The table lists the calculated density and volume per atom of 11 crystals of space group Pmma that contain tungsten, obtained at the PET-MAD-S 1.6 level with UPET 0.3.1. No calculation was needed for the mean atomic mass, which followed from each formula.

```json
[
  {"crystal": "IrW", "mean atomic mass (u)": 188.0, "density (g/cm³)": 20.912, "volume per atom (Å³)": 14.9},
  {"crystal": "RhW", "mean atomic mass (u)": 143.4, "density (g/cm³)": 16.297, "volume per atom (Å³)": 14.6},
  {"crystal": "WMo3", "mean atomic mass (u)": 117.9, "density (g/cm³)": 12.347, "volume per atom (Å³)": 15.9},
  {"crystal": "NbWAsC", "mean atomic mass (u)": 90.9, "density (g/cm³)": 10.647, "volume per atom (Å³)": 14.2},
  {"crystal": "NbWPC", "mean atomic mass (u)": 79.9, "density (g/cm³)": 9.995, "volume per atom (Å³)": 13.3},
  {"crystal": "NbWCO", "mean atomic mass (u)": 76.2, "density (g/cm³)": 11.351, "volume per atom (Å³)": 11.1},
  {"crystal": "NbWCN", "mean atomic mass (u)": 75.7, "density (g/cm³)": 11.898, "volume per atom (Å³)": 10.6},
  {"crystal": "HfWO5", "mean atomic mass (u)": 63.2, "density (g/cm³)": 8.358, "volume per atom (Å³)": 12.6},
  {"crystal": "TiWO4", "mean atomic mass (u)": 49.3, "density (g/cm³)": 7.254, "volume per atom (Å³)": 11.3},
  {"crystal": "WMoO6", "mean atomic mass (u)": 47.0, "density (g/cm³)": 5.529, "volume per atom (Å³)": 14.1},
  {"crystal": "VWB4", "mean atomic mass (u)": 46.3, "density (g/cm³)": 9.331, "volume per atom (Å³)": 8.2}
]
```

Among these crystals, WMo3 had the largest volume per atom, at 15.9 Å³, and VWB4 the smallest, at 8.2 Å³. Crystals with a higher mean atomic mass mostly had a larger volume per atom as well. A counterexample came from NbWCO and WMoO6: with 76.2 u the mean atomic mass of NbWCO was higher than the 47.0 u of WMoO6, but its volume per atom of 11.1 Å³ was smaller than 14.1 Å³. Similar mean atomic masses did not mean similar volumes per atom: WMoO6 and VWB4 had 47.0 u and 46.3 u, but 14.1 Å³ and 8.2 Å³.

The calculations left open whether all of these crystals could be made. A few existed only as predictions on paper.